# Hydrogen interstitials: density of states near the Fermi level and maximum shift of a host atom

Listed here are 10 hydrogen interstitials with their density of states near the Fermi level and maximum shift of a host atom, each obtained from a PBEsol calculation in the unnamed plane-wave code.

\begin{tabular}{lrrrr}
\hline
crystal & crystal structure & defect & DOS within 0.4 eV of the Fermi level (states/eV per atom) & max. shift of a host atom (Å) \\
\hline
Ti & P6/mmm & H interstitial, cell of 37 atoms & 1.1 & 0.072 \\
TaNbCo6 & P-6m2 & H interstitial, cell of 25 atoms & 1.0 & 0.034 \\
Co9Ge4B2 & I-42m & H interstitial, cell of 31 atoms & 0.9 & 0.154 \\
Re & hcp & H interstitial, cell of 49 atoms & 0.8 & 0.047 \\
LaAu & Cmcm & H interstitial, −0.5\% biaxial strain in the (001) plane, cell of 25 atoms & 0.8 & 0.219 \\
LaCoSi & P4/nmm & H interstitial, cell of 25 atoms & 0.7 & 0.051 \\
Li7Mg & P-6m2 & H interstitial, cell of 49 atoms & 0.4 & 0.128 \\
TaMoN2 & P-3m1 & H interstitial, cell of 33 atoms & 0.4 & 0.075 \\
HfTi4N5 & R-3m & H interstitial, cell of 41 atoms & 0.4 & 0.126 \\
Hf6C5 & C2/m & H interstitial, cell of 34 atoms & 0.2 & 0.019 \\
\hline
\end{tabular}

No clear connection between maximum shift of a host atom and density of states near the Fermi level appears in these results. For maximum shift of a host atom, the range runs from 0.019 Å for the H interstitial in Hf6C5 up to 0.219 Å for the H interstitial in LaAu.